Below you'll find longitudinal speed of sound and Debye temperature of 10 crystals that contain selenium, as calculated with PET-MAD-S 1.6 in UPET.

```
crystal    structure  longitudinal speed of sound (km/s)  elastic Debye temperature (K)
Hg4Te3Se       P-4m2                               2.659                          123.5
Pb2SeS          P3m1                               2.533                          178.7
Cd6Se5S         P3m1                               3.647                          190.7
PbSeO3        P2_1/m                               3.045                          191.2
MgCd4Se5       I-4m2                               3.692                          195.5
Cu6TeSeS4       P3m1                               4.514                          233.7
LiPSe2            Cc                               3.348                          238.3
AlWSe4          C2/m                               4.065                          282.9
Sn4SeS7          R3m                               4.296                          284.8
Mg5SeS4          R3m                               5.922                          340.1
```

There is a tendency for longitudinal speed of sound and Debye temperature to rise together: where the longitudinal speed of sound is higher, the Debye temperature is usually higher too. Not every crystal follows the trend. For MgCd4Se5 the longitudinal speed of sound is 3.692 km/s, higher than the 3.348 km/s of LiPSe2, and still its Debye temperature (195.5 K) is lower than that of LiPSe2 (238.3 K). There is also a mismatch between Cu6TeSeS4 and AlWSe4. With 4.514 km/s, Cu6TeSeS4 has a higher longitudinal speed of sound than AlWSe4 at 4.065 km/s, and still the Debye temperature of Cu6TeSeS4, 233.7 K, is lower than the 282.9 K found for AlWSe4. Mg5SeS4 has the highest Debye temperature here (340.1 K), and Hg4Te3Se the lowest (123.5 K).